Below you find the formation energy, mean nearest-neighbour distance and density of 13 crystals that contain ruthenium. None of these values were measured. They were calculated with PBEsol in VASP.

```
crystal      structure  formation energy (eV/atom)  mean nearest-neighbour distance (Å)  density (g/cm³)
Sc2RuN2O2        P-6m2                      −1.656                                 2.07            5.153
NbIr2RuO8         Cmm2                      −1.417                                 1.97            8.998
Zr2Nb2RuN5         R3m                      −1.207                                 2.18            8.316
ZrRuB            P-62m                      −0.724                                 2.40            8.649
Ce2Pt3Ru3B4     P6/mmm                      −0.537                                 2.26           12.473
Pd2PtRuGe4          Pm                      −0.460                                 2.46           10.629
SrHfRu6Si4      P6/mmm                      −0.442                                 2.51            8.701
Ta5Nb2Ru7       P4/mmm                      −0.274                                 2.69           13.706
RuSb2             Pnnm                      −0.263                                 2.61            9.083
Al3Cu2Ru          Fmm2                      −0.190                                 2.42            6.316
Ta4RuOs3            C2                      −0.165                                 2.68           18.345
AlCu2Ru          F-43m                      −0.145                                 2.53            8.495
Ru2Pb3           P-4c2                       0.293                                 2.66           13.243
```

There is a tendency in the table. Crystals with a higher formation energy generally show a larger mean nearest-neighbour distance. It holds for most crystals, but not necessarily for all. Take AlCu2Ru and Ta5Nb2Ru7 as a counterexample. Their formation energy values are −0.145 eV/atom and −0.274 eV/atom. Their mean nearest-neighbour distance values are 2.53 Å and 2.69 Å. So AlCu2Ru has the higher formation energy, but its mean nearest-neighbour distance is smaller. Likewise, Al3Cu2Ru and SrHfRu6Si4 do not fit the tendency. The formation energy of Al3Cu2Ru, −0.190 eV/atom, is higher than the −0.442 eV/atom of SrHfRu6Si4. Even so, Al3Cu2Ru has the smaller mean nearest-neighbour distance. Its value is 2.42 Å, while SrHfRu6Si4 has 2.51 Å.

Not every crystal here has been made. Some exist only on paper, and calculations of this kind cannot tell us which ones can be.